Maximum atomic spin moment, surface energy and work function for a set of films with (11-20) faces

Calculated values of the maximum atomic spin moment, surface energy and work function follow for 6 films with (11-20) faces. The method is PBE, and the program is VASP.

| crystal | crystal structure | film | max. spin moment of an atom (μB) | surface energy (J/m²) | work function (eV) |
|---|---|---|---|---|---|
| TiWCN(11-20) | P3m1 | 4.4 Å | 0.00 | 3.00 | 4.04 |
| MnSb(11-20) | NiAs type | 4.1 Å | 3.23 | 0.69 | 4.45 |
| NiPd(11-20) | WC type | 4.1 Å | 0.92 | 1.64 | 4.66 |
| CrAgTe2(11-20) | R3m | 8.2 Å | 3.22 | 0.34 | 4.77 |
| CrCuS2(11-20) | R3m | 3.5 Å | 2.91 | 0.40 | 4.85 |
| NiPt(11-20) | WC type | 6.8 Å | 0.86 | 1.83 | 4.90 |

In most cases, a crystal whose maximum atomic spin moment is larger has a lower surface energy. MnSb(11-20) and CrAgTe2(11-20) run against this tendency. MnSb(11-20) has the larger maximum atomic spin moment, 3.23 μB against 3.22 μB, but its surface energy, 0.69 J/m², is higher than the 0.34 J/m² of CrAgTe2(11-20). In the table, TiWCN(11-20) has the highest surface energy, at 3.00 J/m², and CrAgTe2(11-20) has the lowest surface energy, at 0.34 J/m².